Calculations with PBEsol, carried out in the unnamed code, provided the product of resistivity and mean free path, phonon-limited resistivity at 300 K and density of the 9 crystals of space group Pm-3m given in the table.

| crystal | resistivity × mean free path (×10⁻¹⁶ Ω m²) | resistivity from phonons at 300 K (μΩ cm) | density (g/cm³) |
|---|---|---|---|
| MgSc3O | 20.25 | 24.1 | 3.3 |
| Ca3GeN | 18.67 | 69.2 | 3.2 |
| La3AlN | 17.80 | 32.7 | 6.0 |
| La3AlO | 16.77 | 19.8 | 6.2 |
| Sc3InO | 14.51 | 26.0 | 5.2 |
| Mg3InC | 12.81 | 9.9 | 3.7 |
| La3YN | 11.87 | 45.9 | 6.4 |
| Y4O | 11.28 | 50.4 | 5.3 |
| Lu4O | 10.64 | 51.0 | 11.3 |

The highest density in the table is found for Lu4O, at 11.3 g/cm³, and the lowest for Ca3GeN, at 3.2 g/cm³. In general, a higher density is accompanied by a smaller product of resistivity and mean free path. One deviation from the trend is found when La3AlN is compared with Mg3InC: with a higher density (6.0 g/cm³ against 3.7 g/cm³), La3AlN nevertheless has a product of resistivity and mean free path that is larger (17.80 ×10⁻¹⁶ Ω m² against 12.81 ×10⁻¹⁶ Ω m²).